Basal-plane Drude plasma energy and density for a set of crystals of space group I4/mmm

The basal-plane Drude plasma energy and density given below were computed for 6 crystals of space group I4/mmm at the r2SCAN level, with VASP used for all runs.

```json
[
  {"crystal": "CsS2", "basal-plane Drude plasma energy (eV)": 1.6, "density (g/cm³)": 3.07},
  {"crystal": "CsN2", "basal-plane Drude plasma energy (eV)": 2.9, "density (g/cm³)": 3.46},
  {"crystal": "Al3W2", "basal-plane Drude plasma energy (eV)": 4.6, "density (g/cm³)": 9.73},
  {"crystal": "TiGa2", "basal-plane Drude plasma energy (eV)": 6.1, "density (g/cm³)": 6.49},
  {"crystal": "ZrNb2CN2", "basal-plane Drude plasma energy (eV)": 8.3, "density (g/cm³)": 7.67},
  {"crystal": "Cu2AgAu", "basal-plane Drude plasma energy (eV)": 8.5, "density (g/cm³)": 12.38}
]
```

A higher density mostly goes together with a higher basal-plane Drude plasma energy in this table. An exception is found for Al3W2 and TiGa2: Al3W2 has the higher density of the two (9.73 g/cm³ against 6.49 g/cm³), yet its basal-plane Drude plasma energy is lower (4.6 eV against 6.1 eV).